# Computed shear modulus, elastic constant C11, elastic constant C12 and mean nearest-neighbour distance for crystals of space group R3m

For 16 crystals of space group R3m, the shear modulus, elastic constant C11, elastic constant C12 and mean nearest-neighbour distance were calculated with PET-OMat-S using UPET. The results are tabulated below.

\begin{tabular}{lrrrr}
\hline
crystal & shear modulus (GPa) & C11 (GPa) & C12 (GPa) & mean nearest-neighbour distance (Å) \\
\hline
GaB4PN4 & 177.4 & 419.85 & 136.82 & 1.629 \\
VInGeC & 9.0 & 76.46 & 62.26 & 2.087 \\
TaNb2VN4 & 80.0 & 344.88 & 220.24 & 2.144 \\
Sc2AlGaN4 & 123.7 & 404.85 & 120.11 & 2.158 \\
Ta3VCrC5 & 169.4 & 505.75 & 170.45 & 2.164 \\
ZrNbMoC2 & 105.1 & 392.61 & 101.17 & 2.204 \\
ZnBe3Se3S & 45.3 & 139.04 & 41.45 & 2.221 \\
Si4Ge4SnC & 36.0 & 109.18 & 48.05 & 2.298 \\
V4SeS7 & 24.6 & 73.35 & 35.73 & 2.325 \\
MgSnTeC & 24.6 & 94.37 & 32.34 & 2.352 \\
Cu3Ag2BrCl4 & 8.6 & 48.63 & 30.29 & 2.410 \\
GaAlAs2 & 39.6 & 122.86 & 37.46 & 2.485 \\
Ga5Sb2As2P & 33.3 & 102.07 & 31.47 & 2.503 \\
CoCuPt2 & 80.8 & 358.49 & 146.65 & 2.582 \\
In2AsP & 28.5 & 96.47 & 34.16 & 2.607 \\
Ta3WMo3 & 82.7 & 337.96 & 179.70 & 2.748 \\
\hline
\end{tabular}

In most cases, a crystal with a higher shear modulus also showed a higher elastic constant C11. One case ran the other way: GaB4PN4, with the higher shear modulus (177.4 GPa against 169.4 GPa for Ta3VCrC5), had an elastic constant C11 of 419.85 GPa, lower than the 505.75 GPa of Ta3VCrC5. The mean elastic constant C11 was 396.20 GPa among the 3 crystals that contain tantalum and 187.56 GPa among the rest. The elastic constant C11 ranged from 48.63 GPa for Cu3Ag2BrCl4 up to 505.75 GPa for Ta3VCrC5.